## Volume per atom and density for a set of crystals of space group P6/mmm

Calculations with PBE in VASP 6.6.1 gave the volume per atom and density of 10 crystals of space group P6/mmm, which are listed here. The mean atomic mass in the table is taken from the chemical formula, not from the calculations.

```
crystal   mean atomic mass (u)  volume per atom (Å³)  density (g/cm³)
AuOs2                      192                 15.79            20.24
Ru2Os                      131                 14.22            15.27
Mo2Sb                      105                 18.58             9.34
AlRu3                       83                 18.35             7.47
LuNb2Br3                   100                 23.26             7.14
HfCuP2                      76                 19.06             6.62
Ga3BSb2                     77                 22.66             5.66
LiWS3                       57                 18.78             5.08
Mg2SO                       24                 18.76             2.14
CaO3                        22                 21.43             1.71
```

The density ranges from 1.71 g/cm³ for CaO3 to 20.24 g/cm³ for AuOs2. Crystals with a higher density tend to have a higher mean atomic mass.

The tendency does not hold for AlRu3 and LuNb2Br3. Although AlRu3 has the higher density, 7.47 g/cm³ compared with 7.14 g/cm³, its mean atomic mass of 83 u is lower than the 100 u of LuNb2Br3. Although the atoms of LuNb2Br3 are heavier on average than those of AlRu3, LuNb2Br3 has the lower density. Its atoms take up more room, 23.26 Å³ against 18.35 Å³, and this accounts for the difference.